**Values of density and formation energy in a set of crystals of space group Imma**

For 14 crystals of space group Imma, the density and formation energy were calculated with PET-OMAD-S using UPET, and the results are collected below. Unlike the calculated columns, the mean atomic mass comes from the formula.

| crystal | mean atomic mass (u) | density (g/cm³) | formation energy (eV/atom) |
|---|---|---|---|
| K2Li2SeS | 33.85 | 2.51 | -1.24 |
| ZrTi3N4 | 36.36 | 6.04 | -1.91 |
| K2Li2TeS | 41.96 | 2.75 | -1.14 |
| MgAlInS4 | 42.05 | 3.42 | -1.03 |
| TiSnS4 | 49.14 | 3.88 | -0.84 |
| ZrSnS4 | 56.36 | 4.08 | -0.95 |
| HfSnS4 | 70.91 | 5.19 | -0.97 |
| SnSeS | 76.58 | 5.20 | -0.39 |
| Sn2C | 83.14 | 6.80 | 0.59 |
| In2AsP | 83.88 | 6.49 | -0.03 |
| TiTaMo | 108.26 | 10.93 | -0.04 |
| BaIn2 | 122.32 | 6.50 | -0.52 |
| MgSn2PbTe4 | 122.42 | 6.66 | -0.42 |
| WSnTe4 | 135.49 | 7.19 | 0.03 |

K2Li2SeS sits at the bottom of the density range with 2.51 g/cm³, and TiTaMo at the top with 10.93 g/cm³. The mean atomic mass is usually higher where the density is higher. The trend does not hold for ZrTi3N4 and TiSnS4, among others: ZrTi3N4 has the higher density of the two (6.04 g/cm³ against 3.88 g/cm³) but a lower mean atomic mass (36.36 u against 49.14 u). The lower density of TiSnS4 comes from the space its atoms occupy: 21.050 Å³ per atom, against 10.001 Å³ for ZrTi3N4. This outweighs their greater mass. In the series TiSnS4 3.88 g/cm³, ZrSnS4 4.08 g/cm³, HfSnS4 5.19 g/cm³, one element moves down its group, and the density increases with every step. The mean density is 3.86 g/cm³ among the 7 crystals that contain sulfur and 7.23 g/cm³ among the rest.